**Table of density, density of states near the Fermi level and mean nearest-neighbour distance for crystals that contain hafnium**

We calculate the density, density of states near the Fermi level and mean nearest-neighbour distance of 14 crystals that contain hafnium. We use r2SCAN-L and run the calculations in VASP 6.6.1. The table below shows the results. The column of mean atomic mass needs no calculation. The formula determines it.

| crystal | mean atomic mass (u) | density (g/cm³) | DOS within 0.2 eV of the Fermi level (states/eV per atom) | mean nearest-neighbour distance (Å) |
|---|---|---|---|---|
| HfMoSi2C4 (P3m1) | 47.33 | 6.39 | 0.30 | 1.95 |
| HfV3C4 (Pm-3m) | 47.42 | 7.91 | 0.57 | 2.15 |
| HfB2 (P6/mmm) | 66.70 | 11.21 | 0.10 | 2.04 |
| HfTi2N (Cmmm) | 72.06 | 8.08 | 0.45 | 2.11 |
| Hf3TiN4 (Pmmm) | 79.92 | 11.91 | 0.36 | 2.22 |
| ZrHf3N4 (Pmmm) | 85.34 | 12.12 | 0.31 | 2.25 |
| HfMo2N (Cmmm) | 96.10 | 10.91 | 0.77 | 2.15 |
| HfFe2 (cubic Laves) | 96.73 | 11.32 | 0.59 | 2.61 |
| Hf2AlN (P6_3/mmc) | 99.49 | 10.61 | 0.35 | 2.41 |
| Hf2C (CdI2 type) | 123.00 | 12.46 | 0.67 | 2.28 |
| HfMo2 (cubic Laves) | 123.46 | 11.38 | 0.53 | 2.83 |
| Hf2S (P6_3/mmc) | 129.68 | 11.15 | 0.45 | 2.63 |
| HfW2N (Cmmm) | 140.04 | 15.79 | 0.69 | 2.16 |
| HfTaGe (I4/mmm) | 144.02 | 13.07 | 0.43 | 2.75 |

HfMoSi2C4 shows the smallest mean nearest-neighbour distance, 1.95 Å. HfMo2 shows the largest, 2.83 Å. The mean atomic mass and the mean nearest-neighbour distance tend to rise together. A higher mean atomic mass usually goes with a larger mean nearest-neighbour distance. An exception is HfW2N against HfFe2. Its mean atomic mass is higher (140.04 u against 96.73 u), yet its mean nearest-neighbour distance is smaller (2.16 Å against 2.61 Å).